**Calculated surface energy and band gap for films that contain tellurium**

This table holds surface energy and band gap of 14 films that contain tellurium. Each value is an HSE06 result from VASP.

| crystal | crystal structure | film | surface energy (J/m²) | band gap (eV) |
|---|---|---|---|---|
| Mg2CdHgTe4(11-20) | P3m1 | 6.9 Å | 0.25 | 2.550 |
| Ag2SiTe3(010) | Cmc2_1 | 11.4 Å | 0.18 | 1.511 |
| Pb3TeSe2(110) | P2/m | 7.6 Å | 0.31 | 1.234 |
| Sc2TeS2(010) | Immm | 12.6 Å | 0.37 | 1.928 |
| MgHgTe2(110) | I-42d | 6.8 Å | 0.25 | 2.247 |
| Ge2TeSe(11-20) | R3m | 8.2 Å | 0.21 | 1.248 |
| MgAg2GeTe4(100) | I-42m | 15.8 Å | 0.42 | 0.795 |
| Pb2TeSe(010) | C2/m | 17.8 Å | 0.26 | 1.261 |
| TeO2(100) | P4_12_12 | 7.3 Å | 0.37 | 4.237 |
| SrGeTeO6(11-20) | P312 | 5.1 Å | 0.99 | 3.898 |
| ZnBeTe2(110) | I-42d | 10.3 Å | 0.35 | 2.571 |
| ZnInAgTe3(010) | Cm | 8.9 Å | 0.23 | 2.035 |
| Zn4CdTeSe4(11-20) | R3m | 8.2 Å | 0.22 | 2.452 |
| Ag2GeTeS2(100) | Imm2 | 8.3 Å | 0.23 | 2.026 |

- Here the band gap varies without a clear connection to the surface energy.
- The surface energy ranges from 0.18 J/m² for Ag2SiTe3(010) to 0.99 J/m² for SrGeTeO6(11-20).
- Averaged over the 4 crystals that contain germanium, the surface energy comes to 0.46 J/m². Over the others it comes to 0.28 J/m².